### Maximum gap near the Fermi level, change in volume per atom and distance to the site's neighbours in a set of point defects in crystals that contain aluminium

For 16 point defects in crystals that contain aluminium, the maximum gap near the Fermi level, change in volume per atom and distance to the site's neighbours were calculated with r2SCAN, using VASP, and the results are collected in the following table.

\begin{tabular}{lrrrrr}
\hline
crystal & crystal structure & defect & max. gap near the Fermi level (eV) & change in volume (\%) & mean distance to neighbours (Å) \\
\hline
Al5BN6 & R3 & Si-doped, cell of 48 atoms & 4.97 & 2.013 & 1.771 \\
Al2AsP & Cm & 5.56\% Cd & 1.55 & 1.089 & 2.577 \\
AlInAsP & Pm & Mg-doped, cell of 24 atoms & 1.47 & -0.786 & 2.521 \\
Al3BAs4 & R3m & Ga-doped, cell of 32 atoms & 0.63 & -0.067 & 2.421 \\
Al3AsP2 & P3m1 & Te-doped, cell of 54 atoms & 1.67 & 1.024 & 2.666 \\
LaAlO3 & Imma & 25\% Zn & 4.24 & 3.479 & 2.016 \\
YAlO3 & R32 & Sn-doped, cell of 40 atoms & 2.34 & 2.435 & 2.227 \\
ZnAlAsSe & R3m & P-doped, cell of 28 atoms & 2.12 & -0.811 & 2.314 \\
Al4Sb3As & I-42m & 6.25\% Pb & 0.37 & 2.182 & 2.904 \\
Al5InN6 & P3m1 & Si-doped, cell of 48 atoms & 0.44 & 3.774 & 2.241 \\
Al4GaAs5 & Cm & 8.33\% Cd & 1.72 & 1.305 & 2.607 \\
AlGa4As5 & I-4 & Be-doped, cell of 40 atoms & 1.38 & -1.438 & 2.286 \\
Al2GaAs3 & Imm2 & In-doped, cell of 30 atoms & 1.79 & 1.415 & 2.607 \\
NbAlO4 & C2/m & 16.7\% Sn & 3.08 & 0.938 & 2.052 \\
AlIn5As2P4 & P3m1 & Te-doped, cell of 48 atoms & 1.00 & 1.648 & 2.856 \\
Al5Ga3N8 & Cm & 6.25\% C & 3.19 & 1.078 & 1.954 \\
\hline
\end{tabular}

A tendency can be seen in the table: a larger maximum gap near the Fermi level mostly comes with a smaller distance to the site's neighbours. Al4GaAs5 with 8.33% Cd and Si-doped Al5InN6 form an exception: with maximum gap near the Fermi level values of 1.72 eV and 0.44 eV, the distance to the site's neighbours of Al4GaAs5 with 8.33% Cd (2.607 Å) is larger than that of Si-doped Al5InN6 (2.241 Å).